Using PBE in FLEUR, we calculated the band gaps of 6 crystals of space group F-43m that contain chlorine, and the results are collected in the table below. The structures used here come from an earlier relaxation with PBEsol, a different method from the one used for the values. The figure for mean atomic mass is no product of the calculations: the formula fixes it.

```
crystal     band gap (eV)  mean atomic mass (u)
CsRbSnCl6             2.6                    61
CsKSnCl6              2.6                    56
CsRbPtCl6             1.9                    70
RbKPtCl6              1.8                    59
CsKAgSbCl6            1.2                    61
CsKInAgCl6            0.9                    61
```

As far as this table goes, the band gap and the mean atomic mass seem to be unrelated. As a rule, PBE gives band gaps that are smaller than the measured ones.